Bulk modulus and Young's modulus across crystals that contain tin

r2SCAN+D3(BJ) calculations in the unnamed code gave the bulk modulus and Young's modulus listed here for 13 crystals that contain tin. Mean atomic masses come from the formulas, not from the calculations.

```
crystal	structure	mean atomic mass (u)	bulk modulus (GPa)	Young's modulus (GPa)
Sn2Te3S	Fmm2	109	24	25.49
SnTe2	P4_2/nmc	125	24	25.21
SnS2	P4_2/nmc	61	28	37.43
TiSn2TeSeS4	Cm	69	31	46.98
ZnSn2O3	P2_1/m	58	36	52.73
GeSnSe2S2	P3m1	69	36	53.82
GeSnSe2S2	Pm	69	36	55.24
CdSnP2	I-42d	73	68	82.08
BeCdSn2P4	I-4	60	74	105.20
BeSnP2	I-42d	47	82	137.01
Cu3Sn	P6_3/mmc	77	135	137.44
MgSnO3	R-3	38	164	221.39
SiGeSn2O8	P2/m	39	248	329.90
```

In most cases, a crystal with a higher Young's modulus also has a higher bulk modulus. Mean bulk modulus: 149 GPa for the 3 crystals that contain oxygen, 54 GPa for the others.